Calculated band gaps of crystals of space group Cm that contain sulfur

We calculated the band gaps of 18 crystals of space group Cm that contain sulfur with PBE0@PBE. The calculations used GPAW 26.7.0. The table gives the results. The crystal structures were relaxed with PBE+D3(BJ) beforehand. The mean atomic mass follows directly from the composition. It is not computed.

```
crystal        band gap (eV)  mean atomic mass (u)
Sb4Te4SeS              0.901                   111
W4Se7S                 1.923                   110
Hf4Se7S                1.699                   108
In2Sb2Te3S3            0.961                    95
Hf4Se3S5               2.093                    93
W3MoSe4S4              1.943                    91
W2SeS3                 1.979                    90
Hf2SnSe3S3             1.715                    90
W2MoSe3S3              1.945                    89
Ga2In2Se3S             1.864                    80
Ga3In3Se4S2            1.832                    78
WMoSeS3                1.966                    76
W3MoS8                 1.986                    75
AlGa2In3Se4S2          2.053                    74
Al2GaIn3Se4S2          2.356                    71
WMoS4                  1.965                    68
Al2GaIn3Se3S3          2.505                    67
Ga3Se2S                2.483                    67
```

The band gap is largest for Al2GaIn3Se3S3, at 2.505 eV, and smallest for Sb4Te4SeS, at 0.901 eV. Mean atomic mass and band gap mostly run in opposite directions. A higher mean atomic mass usually comes with a smaller band gap. Compare Hf4Se3S5 with Ga3In3Se4S2. The mean atomic mass of Hf4Se3S5 is higher, at 93 u against 78 u. But its band gap is larger, at 2.093 eV against 1.832 eV. W4Se7S and Hf2SnSe3S3 also break the trend. W4Se7S has the higher mean atomic mass (110 u vs. 90 u), yet its band gap is larger than that of Hf2SnSe3S3 (1.923 eV vs. 1.715 eV). For the 3 crystals that contain aluminium, the band gap averages 2.305 eV. The remaining crystals average 1.817 eV. Sb4Te4SeS and W4Se7S have nearly the same mean atomic mass, 111 u and 110 u. Their band gaps differ clearly: 0.901 eV and 1.923 eV.